### Point defects in crystals that contain germanium: outward shift of the neighbours, maximum shift of a host atom, maximum gap near the Fermi level and defect formation energy

Below are the outward shift of the neighbours, maximum shift of a host atom, maximum gap near the Fermi level and defect formation energy for 10 point defects in crystals that contain germanium, calculated with PBEsol as implemented in the unnamed code.

```
crystal,crystal structure,defect,mean outward shift of neighbours (Å),max. shift of a host atom (Å),max. gap near the Fermi level (eV),defect formation energy (eV)
MgAg2GeTe4,I-42m,"Mg-on-Ag antisite, cell of 32 atoms",0.1,0.085,0.4,-1.121
CuIrGeS4,Imma,"Cu vacancy, cell of 27 atoms",0.0,0.071,0.7,1.099
GeBi2Te4,–,"Bi-on-Ge antisite, sheet, cell of 28 atoms",0.3,0.252,0.4,-0.010
Si2Ge,Cm,"Ge-on-Si antisite (site 3 of 5), cell of 36 atoms",0.0,0.038,0.4,0.036
ScNbGe2O8,I-4,"O vacancy (site 1 of 2), cell of 23 atoms",-0.3,0.289,1.5,3.760
SiGe4SnN8,I-4,"N vacancy (next to 2 Ge and 1 Si), cell of 27 atoms",0.0,0.228,0.9,3.135
GeSnO4,Cmmm,"Ge-on-Sn antisite, cell of 24 atoms",-0.1,0.132,0.7,0.106
SiGeSn2O8,P2/m,"O vacancy (next to 1 Ge and 2 Sn), cell of 47 atoms",-0.1,0.167,1.6,3.597
Si3GeO8,P1,"Ge-on-Si antisite (site 2 of 3), cell of 24 atoms",0.1,0.499,4.6,3.652
Si2Ge3SnN8,Pm,"Sn-on-Si antisite (site 2 of 2), cell of 42 atoms",0.2,0.478,2.1,3.726
```

Crystals with a larger maximum shift of a host atom tend to have a larger maximum gap near the Fermi level as well, though the trend is not strict. The trend breaks for the Bi-on-Ge antisite in GeBi2Te4 relative to the Cu vacancy in CuIrGeS4, where a larger maximum shift of a host atom (0.252 Å rather than 0.071 Å) comes with a maximum gap near the Fermi level that is smaller, namely 0.4 eV rather than 0.7 eV.